# Crystals with the Heusler structure: formation energy, lattice parameter a and maximum zone-centre phonon frequency without LO shift

For 14 crystals with the Heusler structure the table gives formation energy, lattice parameter a and maximum zone-centre phonon frequency without LO shift. The numbers were calculated with MACE-MPA-0, run in MACE.

```
crystal  formation energy (eV/atom)  a (Å)  max. phonon at Γ, no LO shift (cm⁻¹)
MnAg2Sn                        0.13   6.70                                   132
CuAg2Sn                        0.10   6.60                                   139
Al2PtIr                       −0.88   6.09                                   283
VAlOs2                        −0.47   6.02                                   309
CdFe2Hg                        0.48   6.42                                   172
InNi2Sn                       −0.05   6.33                                   146
TiNi2Ag                       −0.11   6.04                                   200
CsNa2P                        −0.17   7.56                                   131
LiGa2Ni                       −0.38   5.91                                   382
AlCoAg2                        0.18   6.24                                   238
LiAg2Ge                       −0.16   6.42                                   312
Ti2CdHg                        0.06   6.72                                   172
LiIn2Pd                       −0.46   6.63                                   287
NbAlOs2                       −0.45   6.22                                   302
```

- The largest lattice parameter a belongs to CsNa2P, at 7.56 Å, and the smallest lattice parameter a to LiGa2Ni, at 5.91 Å.
- Lattice parameter a and maximum zone-centre phonon frequency without LO shift roughly move against each other: where the lattice parameter a is larger, the maximum zone-centre phonon frequency without LO shift is mostly lower.
- Take LiAg2Ge and TiNi2Ag: the lattice parameter a is larger for LiAg2Ge (6.42 Å against 6.04 Å), but the maximum zone-centre phonon frequency without LO shift is higher (312 cm⁻¹ against 200 cm⁻¹).
- VAlOs2 and TiNi2Ag have nearly the same lattice parameter a, 6.02 Å and 6.04 Å, but clearly different maximum zone-centre phonon frequencies without LO shift, 309 cm⁻¹ and 200 cm⁻¹.
- The mean lattice parameter a is 6.09 Å for the 3 crystals that contain nickel and 6.51 Å for all the others.